Below are 10 films with (100) faces that contain germanium. Their ionisation energy, minimum direct gap and electron affinity come from calculations with PBE in GPAW 26.7.0.

| crystal | crystal structure | film | ionisation energy (eV) | minimum direct gap (eV) | electron affinity (eV) |
|---|---|---|---|---|---|
| Si3Ge2(100) | C2/m | 5.7 Å, H-capped | 4.928 | 1.568 | 3.4 |
| SiGe4(100) | C2/m | 5.8 Å, H-capped | 5.009 | 1.681 | 3.4 |
| MgGeN2(100) | Pna2_1 | 13.9 Å | 4.828 | 1.374 | 3.5 |
| Si5Ge2C(100) | I-4 | 13.2 Å | 4.848 | 0.462 | 4.4 |
| SiGe(100) | C2/m | 11.9 Å, H-capped | 4.433 | 0.918 | 3.5 |
| Ge3Sn2(100) | C2/m | 6.2 Å, H-capped | 4.799 | 1.181 | 3.7 |
| SiGe5(100) | I-4m2 | 6.1 Å, H-capped | 4.663 | 1.431 | 3.4 |
| SiGe2Pb(100) | Pmn2_1 | 4.2 Å | 4.362 | 0.406 | 4.0 |
| Si2Ge(100) | I-4m2 | 5.9 Å, H-capped | 4.790 | 1.483 | 3.3 |
| Sc2GeTe4(100) | I-4m2 | 8.9 Å | 4.759 | 0.687 | 4.2 |

There is a trend in the table. Crystals with a larger minimum direct gap tend to have a smaller electron affinity. SiGe4(100) does not fit the trend when compared with Si2Ge(100). It has the larger minimum direct gap of the two (1.681 eV and 1.483 eV). However, its electron affinity is larger (3.4 eV and 3.3 eV). Si5Ge2C(100) has the largest electron affinity in the table, at 4.4 eV. Si2Ge(100) has the smallest electron affinity, at 3.3 eV.